# Computed mean nearest-neighbour distance, band gap and refractive index for crystals of space group Immm

This report covers 17 crystals of space group Immm. Their mean nearest-neighbour distance, band gap and refractive index were obtained from r2SCAN calculations carried out in the unnamed plane-wave code and are given in the following table. The column for mean atomic mass requires no calculation, since it is determined by the formula.

```
crystal,mean atomic mass (u),mean nearest-neighbour distance (Å),band gap (eV),long-wavelength refractive index
LiC,9.5,1.7232,3.76,1.77
CaMg3C8,17.4,1.5861,2.39,1.94
NaC,17.5,1.9217,3.79,1.59
Ca3MgC8,20.1,1.6406,2.23,1.89
Mg3ZnF8,24.2,1.9880,6.40,1.43
MgZn3F8,31.0,2.0004,4.90,1.51
Sc2InN3,41.1,2.2379,1.55,2.90
Mg2SnS3,43.9,2.6238,1.27,3.07
BaSr3O8,44.0,1.8601,3.27,1.78
Ba2SrCaO8,44.2,1.8605,3.15,1.81
GeSn3O8,46.4,1.9616,1.77,2.04
YSc2In2N5,47.8,2.2807,1.50,2.95
Na2PtO2,54.6,2.1549,1.98,2.04
KAg2Cl3,60.2,2.7566,2.20,1.88
Hf3GeO8,61.3,1.9742,2.94,2.09
KIn2Cl3,62.5,3.1437,2.45,2.00
Hf3PbO8,72.6,2.0924,1.94,2.18
```

The highest refractive index in the table belongs to Mg2SnS3 (3.07), the lowest to Mg3ZnF8 (1.43). Crystals with a higher refractive index tend to have a smaller band gap, although the relation is not strict.

Hf3GeO8 and KAg2Cl3 form an exception: the higher refractive index belongs to Hf3GeO8 (2.09, compared with 1.88), whereas its band gap (2.94 eV) is larger than that of KAg2Cl3 (2.20 eV). A distinction can be drawn between the 3 crystals that contain indium, with a mean refractive index of 2.62, and the rest, with 1.93.